Crystals of space group R-3m that contain chlorine: lattice parameter c, volume per atom and band gap

The following lattice parameter c, volume per atom and band gap values were obtained from SIESTA 5.4.2 calculations with AM05. The set comprised 6 crystals of space group R-3m that contain chlorine. No calculation was needed for the mean atomic mass, which followed from the formula. The AM05 band gaps were expected to be somewhat smaller than measured ones, as is usual for this method.

```json
[
  {"crystal": "K2BrCl", "c (Å)": 22.5684, "mean atomic mass (u)": 48, "volume per atom (Å³)": 34.37, "band gap (eV)": 4.65},
  {"crystal": "Ba2CuClO2", "c (Å)": 28.5202, "mean atomic mass (u)": 68, "volume per atom (Å³)": 24.89, "band gap (eV)": 2.47},
  {"crystal": "Ba2PCl", "c (Å)": 22.8398, "mean atomic mass (u)": 85, "volume per atom (Å³)": 35.17, "band gap (eV)": 1.46},
  {"crystal": "Cd2AsCl", "c (Å)": 19.3505, "mean atomic mass (u)": 84, "volume per atom (Å³)": 23.29, "band gap (eV)": 0.00},
  {"crystal": "Cd2SbCl", "c (Å)": 19.8932, "mean atomic mass (u)": 96, "volume per atom (Å³)": 26.22, "band gap (eV)": 0.00},
  {"crystal": "Cd2PCl", "c (Å)": 19.1660, "mean atomic mass (u)": 73, "volume per atom (Å³)": 21.93, "band gap (eV)": 0.00}
]
```

A larger band gap mostly went together with a larger lattice parameter c. The trend did not hold for K2BrCl compared with Ba2CuClO2. Although K2BrCl had the larger band gap (4.65 eV versus 2.47 eV), its lattice parameter c (22.5684 Å) was smaller than that of Ba2CuClO2 (28.5202 Å). Averaged over the 3 crystals that contain cadmium, the band gap was 0.00 eV. For the rest it was 2.86 eV.